Calculated density and volume per atom of crystals that contain tungsten

Below are the density and volume per atom of 9 crystals that contain tungsten. They were calculated with PBE. The program was VASP 6.6.1. The column for mean atomic mass needs no calculation. It is taken from the chemical formula.

| crystal | structure | density (g/cm³) | volume per atom (Å³) | mean atomic mass (u) |
|---|---|---|---|---|
| AuW | zinc blende | 12.84 | 24.6 | 190.4 |
| W2Pb | P6/mmm | 16.37 | 19.4 | 191.6 |
| Ta2W | C2/m | 17.31 | 17.4 | 181.9 |
| MgW7 | P4/mmm | 16.57 | 16.4 | 163.9 |
| W3Mo | Pm-3n | 16.43 | 16.4 | 161.9 |
| Li2W | P4/nmm | 6.88 | 15.9 | 65.9 |
| TaWSi4 | P4/nmm | 9.31 | 14.2 | 79.5 |
| LiW | CsCl type | 11.90 | 13.3 | 95.4 |
| WF | Cmcm | 12.95 | 13.0 | 101.4 |

Among these crystals, the volume per atom is largest for AuW (24.6 Å³). It is smallest for WF (13.0 Å³). The table shows a tendency. The volume per atom mostly grows with the mean atomic mass. WF and Li2W form an exception. WF has the higher mean atomic mass of the two, with 101.4 u against 65.9 u. Its volume per atom, however, is smaller, with 13.0 Å³ against 15.9 Å³. In mean atomic mass, AuW and W2Pb hardly differ (190.4 u and 191.6 u). In volume per atom they differ clearly (24.6 Å³ and 19.4 Å³).